Below are 9 crystals that contain yttrium. For each, band gap, formation energy and Poisson's ratio were computed with PBEsol in the unnamed plane-wave code.

| crystal | structure | band gap (eV) | formation energy (eV/atom) | Poisson's ratio |
|---|---|---|---|---|
| YZn2 | cubic Laves | 0.0 | −0.3611 | 0.270 |
| Y2Hf2O7 | C2/m | 4.3 | −3.5140 | 0.375 |
| LaYAl6 | P-6m2 | 0.0 | −0.4381 | 0.243 |
| HoY3N4 | Pm-3m | 0.0 | −1.8130 | 0.200 |
| YSc3O6 | Pmn2_1 | 2.4 | −3.4733 | 0.314 |
| Y3Sc2InSb6 | P3m1 | 0.0 | −0.8658 | 0.309 |
| YNiBi | half-Heusler | 0.2 | −0.7315 | 0.246 |
| YBi3Se2O4 | Amm2 | 1.5 | −1.5498 | 0.310 |
| Y3Zn2Ag | P4/mmm | 0.0 | −0.3585 | 0.291 |

Poisson's ratio and band gap go together, as a rule. A higher Poisson's ratio mostly comes with a larger band gap. Y3Sc2InSb6 breaks the tendency. With 0.309, its Poisson's ratio is higher than the 0.246 of YNiBi. Its band gap of 0.0 eV is smaller than the 0.2 eV of YNiBi. The crystals that contain oxygen, 3 of them, have a mean Poisson's ratio of 0.333. For those that do not, it is 0.260.